# The Young's modulus, density of states near the Fermi level, Poisson's ratio and longitudinal speed of sound of crystals of space group Pmn2_1

The table lists the Young's modulus, density of states near the Fermi level, Poisson's ratio and longitudinal speed of sound of 8 crystals of space group Pmn2_1, all calculated with PBEsol in VASP.

```
crystal,Young's modulus (GPa),DOS within 0.2 eV of the Fermi level (states/eV per atom),Poisson's ratio,longitudinal speed of sound (km/s)
AlCuSe2,69.16,0.0,0.329,4.6
Ga2AsCl,27.32,0.1,0.331,3.2
GaBSbN,184.07,0.1,0.233,5.9
NiPtSi2,210.91,0.3,0.313,5.6
HfTiN,274.35,0.5,0.278,6.0
TiWN,392.05,0.5,0.273,6.6
ZrTiN,265.85,0.5,0.275,7.4
Cr2AsP,301.11,0.9,0.242,7.2
```

The table shows a tendency for the density of states near the Fermi level to increase along with the longitudinal speed of sound. AlCuSe2 and Ga2AsCl run against this trend: AlCuSe2 has the higher longitudinal speed of sound (4.6 km/s against 3.2 km/s), yet its density of states near the Fermi level is lower, 0.0 states/eV per atom against 0.1 states/eV per atom.